Calculated net spin moment per atom outside the frozen 4f shells and volume per atom: crystals that contain silicon

The table below collects the net spin moment per atom outside the frozen 4f shells and volume per atom for 17 crystals that contain silicon, computed with PBE+U in VASP 6.6.1. One column doesn't come from the calculations at all. The mean atomic mass follows directly from each formula.

```
crystal       structure  net moment per atom, without frozen 4f (μB)  volume per atom (Å³)  mean atomic mass (u)
TmCrSi2O7          Cmme                                        0.000                  10.6                    35
HoCrSi2O7          Cmme                                        0.000                  10.8                    35
TmVSi2O7           Cmme                                        0.000                  10.8                    35
NdEu2Mn6Si6      I4/mmm                                        0.175                  16.9                    63
Nd3GdFe3Si8        Pmm2                                        0.457                  18.1                    65
NdEuSi9            Pmmn                                        0.000                  19.5                    50
NdGd3Cu2Si6      P6/mmm                                        1.808                  19.6                    76
Gd2ErFeSi3         Cmcm                                        1.904                  20.0                    89
Gd2Er4Zn2Si7       C2/m                                        1.014                  20.1                    87
PrGdIr2Si2       P2_1/c                                        1.195                  20.1                   123
Li2SmEuSi3         Cmcm                                        0.000                  20.2                    57
CaNdGd2Si8        P-4m2                                        0.000                  20.3                    60
Li4Pr2EuSi4        Immm                                        0.639                  20.7                    52
Eu2Er4Al2Si7       C2/m                                        0.959                  20.7                    82
Eu2ErSi4           Cmcm                                        2.064                  22.2                    83
Eu2Tb3Si3B     P6_3/mcm                                        0.000                  24.1                    97
PrEu4Si2Ge       I4/mcm                                        3.624                  30.0                   110
```

The 3 crystals that contain praseodymium have a mean net spin moment per atom outside the frozen 4f shells of 1.819 μB, and the rest a mean of 0.599 μB. Most of the time, the crystal with the higher mean atomic mass is also the one with the larger net spin moment per atom outside the frozen 4f shells. One exception is Eu2Tb3Si3B against Li4Pr2EuSi4: Eu2Tb3Si3B has the higher mean atomic mass (97 u against 52 u), yet its net spin moment per atom outside the frozen 4f shells is smaller, 0.000 μB against 0.639 μB.